# Crystals of space group P-43m: calculated density and mean nearest-neighbour distance

The table below lists the density and mean nearest-neighbour distance of 10 crystals of space group P-43m, calculated with PET-OMat-S+D3(BJ) in UPET. Only the mean atomic mass is taken directly from the formula rather than from the calculations.

| crystal | mean atomic mass (u) | density (g/cm³) | mean nearest-neighbour distance (Å) |
|---|---|---|---|
| In4SbAs3 | 100.73 | 5.54 | 2.683 |
| Ga4SbAs3 | 78.18 | 5.32 | 2.498 |
| PbBr4 | 105.36 | 4.89 | 2.584 |
| Y4Sb2Te3 | 109.10 | 4.64 | 3.014 |
| HfBr4 | 99.62 | 4.43 | 2.452 |
| Y4Sb2Se3 | 92.90 | 4.39 | 2.879 |
| Al3InAs4 | 61.93 | 4.27 | 2.484 |
| GaAl3N4 | 25.84 | 4.01 | 1.901 |
| Al4SbAs3 | 56.81 | 3.88 | 2.494 |
| SiBr4 | 69.54 | 3.25 | 2.209 |

There is a tendency for the mean atomic mass to increase along with the density: crystals with a higher density mostly have a higher mean atomic mass. An exception is In4SbAs3: its density (5.54 g/cm³) is higher than that of Y4Sb2Te3 (4.64 g/cm³), yet its mean atomic mass (100.73 u) is lower than that of Y4Sb2Te3 (109.10 u). The lower density of Y4Sb2Te3 relative to In4SbAs3, despite its heavier atoms, follows from its larger volume per atom: 39.1 Å³ for Y4Sb2Te3 and 30.2 Å³ for In4SbAs3. Density being the ratio of mean atomic mass to volume per atom, no further explanation is needed. The trend is also broken by Ga4SbAs3 relative to HfBr4: despite a higher density (5.32 g/cm³ versus 4.43 g/cm³), Ga4SbAs3 shows a mean atomic mass of 78.18 u, which is lower than the 99.62 u of HfBr4. Heavier atoms would by themselves raise the density of HfBr4. However, its volume per atom of 37.4 Å³, compared with 24.4 Å³ for Ga4SbAs3, more than compensates, and as density is the mean atomic mass divided by the volume per atom, HfBr4 ends up the less dense crystal. Those 5 crystals that contain antimony show a mean density of 4.75 g/cm³, whereas the others show 4.17 g/cm³. The highest density in the table is that of In4SbAs3, at 5.54 g/cm³, whereas SiBr4, at 3.25 g/cm³, has the lowest.